## Calculated elastic constant C44 and Young's modulus of crystals of two elements

This table gives calculated values of elastic constant C44 and Young's modulus for 20 crystals of two elements. The calculations were done with rigid-ion Morse in LAMMPS 22 Jul 2025. The mean atomic mass is included for comparison. It follows from the formula rather than from the calculations.

| crystal | structure | C44 (GPa) | Young's modulus (GPa) | mean atomic mass (u) |
|---|---|---|---|---|
| SiO2 | P4_2/mnm | 129 | 373 | 20 |
| Al2O3 | R-3c | 114 | 348 | 20 |
| SiO2 | R32 | 45 | 63 | 20 |
| SrO | rock salt | 28 | 105 | 52 |
| GeO2 | Fd-3m | 51 | 91 | 35 |
| ZrO2 | rutile | 119 | 302 | 41 |
| GeO2 | P4_2/mnm | 169 | 412 | 35 |
| SnO2 | Fd-3m | 22 | 40 | 50 |
| ZnO | rock salt | 124 | 286 | 41 |
| SnO2 | Pa-3 | 122 | 326 | 50 |
| TiO2 | I4_1/amd | 74 | 211 | 27 |
| SiO2 | Fd-3m | 80 | 140 | 20 |
| TiO2 | P4_2/mnm | 135 | 331 | 27 |
| SiO2 | P4_12_12 | 70 | 67 | 20 |
| BaO | NiAs type | 34 | 69 | 77 |
| TiO2 | rutile | 135 | 331 | 27 |
| SiO2 | P3_221 | 49 | 90 | 20 |
| ZrO2 | fluorite | 111 | 412 | 41 |
| GeO2 | Pa-3 | 120 | 321 | 35 |
| Sc2O3 | R-3 | 75 | 226 | 28 |

The elastic constant C44 ranges from 22 GPa for SnO2 (Fd-3m) up to 169 GPa for GeO2 (P4_2/mnm). There is a tendency here: the higher the elastic constant C44, the higher the Young's modulus. It does not hold for every pair.

Compare ZnO with ZrO2 (fluorite). Although ZnO has the higher elastic constant C44 of the two (124 GPa and 111 GPa), its Young's modulus of 286 GPa is lower than the 412 GPa of ZrO2 (fluorite). Look at SiO2 (Fd-3m) 80 GPa, GeO2 (Fd-3m) 51 GPa, SnO2 (Fd-3m) 22 GPa. Here one element is replaced by the next one down its group each time, and the elastic constant C44 goes down with every step.